# Change in volume per atom and distance to the site's neighbours for a set of bromine-doped crystals

Each of the 12 bromine-doped crystals below was calculated with PBEsol in the unnamed code, and the table gives the resulting change in volume per atom and distance to the site's neighbours.

| crystal | crystal structure | defect | change in volume (%) | mean distance to neighbours (Å) |
|---|---|---|---|---|
| Si | diamond | Br-doped, cell of 54 atoms | 0.661 | 2.683 |
| BaSi2 | Pnma | Br-doped, cell of 24 atoms | 0.808 | 3.174 |
| Rb3Cr2Cl9 | P6_3/mmc | Br-doped, cell of 28 atoms | 0.958 | 2.563 |
| Cd4SeS3 | R-3m | Br-doped, cell of 32 atoms | 1.678 | 2.885 |
| ZnHg3Se2S2 | Pmm2 | Br-doped, cell of 32 atoms | 1.755 | 2.875 |
| Cu3AsS4 | I-42m | Br-doped, cell of 32 atoms | 1.869 | 2.595 |
| Sn3Te2Se | P-3m1 | Br-doped, cell of 24 atoms | 2.067 | 3.129 |
| AlN | wurtzite | Br-doped, cell of 72 atoms | 2.804 | 2.454 |
| Ag2HgSiSe2S2 | C2 | Br-doped, cell of 32 atoms | 3.153 | 2.312 |
| TiO2 | P4_2/mnm | Br-doped, cell of 48 atoms | 3.919 | 2.425 |
| GaN | zinc blende | Br-doped, cell of 32 atoms | 6.451 | 2.549 |
| SnO2 | Pbcn | Br-doped, cell of 24 atoms | 8.231 | 2.527 |

Crystals with a larger distance to the site's neighbours mostly have a smaller change in volume per atom, though not in every case. This does not hold for Br-doped Sn3Te2Se against Br-doped Rb3Cr2Cl9. With 3.129 Å its distance to the site's neighbours is larger than the 2.563 Å of Br-doped Rb3Cr2Cl9, but its change in volume per atom is larger: 2.067 % compared with 0.958 %. The distance to the site's neighbours is almost equal for Br-doped Rb3Cr2Cl9 (2.563 Å) and Br-doped GaN (2.549 Å), but the change in volume per atom is 0.958 % for the first and 6.451 % for the second. The change in volume per atom ranges from 0.661 % for Br-doped Si up to 8.231 % for Br-doped SnO2.